For 10 crystals that contain chlorine, the elastic constant C12, mean nearest-neighbour distance and elastic constant C33 were calculated with PET-OMAD-S. The calculations were run in UPET, and the results are collected in the table.

| crystal | C12 (GPa) | mean nearest-neighbour distance (Å) | C33 (GPa) |
|---|---|---|---|
| Sr2BN2Cl (R-3m) | 38.61 | 2.02 | 74.01 |
| LuH2Cl (P6/mmm) | 44.31 | 2.22 | 268.34 |
| LiAgCl2 (P4/mmm) | 40.28 | 2.66 | 70.02 |
| Ag3BrCl2 (I4/mmm) | 53.09 | 2.70 | 79.76 |
| Mg2CdPI2Cl (P4/mmm) | 33.10 | 2.81 | 100.74 |
| RbLaCl4 (R-3m) | 47.03 | 2.93 | 37.47 |
| K2HCl (R-3m) | 8.80 | 2.94 | 27.54 |
| Cs2SnPbBrCl5 (P4/mmm) | 27.65 | 3.01 | 56.70 |
| Sn2SbCl (P-6m2) | 32.04 | 3.07 | 47.18 |
| BaICl (P4/nmm) | 18.48 | 3.24 | 48.04 |

Among the listed crystals, the mean nearest-neighbour distance is largest for BaICl, at 3.24 Å, and smallest for Sr2BN2Cl, at 2.02 Å. Crystals with a higher elastic constant C33 tend to have a smaller mean nearest-neighbour distance. BaICl and K2HCl go against this. Although the elastic constant C33 of BaICl (48.04 GPa) is higher than that of K2HCl (27.54 GPa), a larger mean nearest-neighbour distance is obtained for BaICl: 3.24 Å against 2.94 Å.